# Calculated minimum direct gaps across crystals that contain aluminium

We calculated the minimum direct gaps of 9 crystals that contain aluminium. The method was mBJ, and the program was VASP 6.6.1. The results fill the table below. The crystal structures were relaxed beforehand with a different method, PBE. One column needs no calculation. The mean atomic mass comes straight from the formula.

| crystal | structure | minimum direct gap (eV) | mean atomic mass (u) |
|---|---|---|---|
| ZnAlGaO4 | R3m | 3.416 | 32.3 |
| InAlN2 | P3m1 | 1.790 | 42.5 |
| YAlN2 | R-3m | 2.946 | 36.0 |
| Al2GaN3 | P-3m1 | 3.996 | 27.6 |
| Al3InO6 | R3 | 5.358 | 29.2 |
| Sc2AlCu3O6 | C2/m | 2.394 | 33.6 |
| MgZnAl4O8 | F-43m | 6.050 | 23.3 |
| Al2GaInO6 | P-6m2 | 3.712 | 33.5 |
| AlGa3In4N8 | Pm | 1.407 | 50.5 |

At the top for minimum direct gap stands MgZnAl4O8, with 6.050 eV. At the bottom stands AlGa3In4N8, with 1.407 eV. The mean atomic mass and the minimum direct gap tend to move in opposite directions. Where the mean atomic mass is higher, the minimum direct gap is usually smaller. Not every crystal fits. YAlN2 has a higher mean atomic mass than Sc2AlCu3O6, 36.0 u against 33.6 u. Yet its minimum direct gap is larger, 2.946 eV against 2.394 eV. One caution applies. Some of these crystals exist only on paper, and calculations like these do not reveal which ones can be made.